For 11 crystals of space group Pnma, the band gaps given here were obtained from LDA calculations carried out with the unnamed code. The mean atomic mass is fixed by the formula of each crystal and is therefore not a calculated quantity.

| crystal | band gap (eV) | mean atomic mass (u) |
|---|---|---|
| Cs2S | 2.3 | 99.3 |
| BaBr2 | 3.9 | 99.0 |
| La2S3 | 0.7 | 74.8 |
| HfO2 | 3.2 | 70.2 |
| Ni2Ge | 0.0 | 63.3 |
| SnClF | 3.0 | 57.7 |
| Co2Si | 0.0 | 48.7 |
| LiTaO3 | 2.8 | 47.2 |
| ZrO2 | 2.8 | 41.1 |
| TiO2 | 2.6 | 26.6 |
| CaF2 | 8.0 | 26.0 |

The band gap increases step by step along the series TiO2 2.6 eV, ZrO2 2.8 eV, HfO2 3.2 eV. No consistent pattern links the band gap to the mean atomic mass among the crystals listed.